For 8 bromine-doped crystals that contain sulfur, the maximum gap near the Fermi level and substitution energy given below were computed with Quantum ESPRESSO at the PBEsol level.

```
crystal,crystal structure,defect,max. gap near the Fermi level (eV),substitution energy (eV)
TiSn3Se2S6,Cm,"Br-doped, cell of 24 atoms",0.4,-1.0
Cd2SeS,R3m,"Br-doped, +0.5% biaxial strain in the (0001) plane, cell of 28 atoms",0.5,0.5
Mn2SeS,R-3m,"Br-doped, cell of 28 atoms",0.5,0.2
Zn6SeS5,P3m1,"Br-doped, cell of 48 atoms",1.4,1.9
MgZnS2,P-4m2,"Br-doped, +1.5% biaxial strain in the (001) plane, cell of 32 atoms",2.4,1.7
ZnS,R3m,"Br-doped, −1% biaxial strain in the (111) plane, cell of 32 atoms",1.9,2.1
MgCdSeS,R3m,"Br-doped, cell of 28 atoms",1.5,0.9
Mg4Te2SeS,Amm2,"Br-doped, cell of 32 atoms",1.6,1.4
```

A larger maximum gap near the Fermi level is, for the most part, accompanied by a higher substitution energy. One departure from the trend concerns Br-doped Mg4Te2SeS and Br-doped Zn6SeS5: the maximum gap near the Fermi level of Br-doped Mg4Te2SeS is larger (1.6 eV versus 1.4 eV), yet its substitution energy (1.4 eV) is lower than that of Br-doped Zn6SeS5 (1.9 eV). The substitution energy ranges from -1.0 eV for Br-doped TiSn3Se2S6 to 2.1 eV for Br-doped ZnS. All defects are neutral, and their energies refer to the exchange of atoms with the pure elements.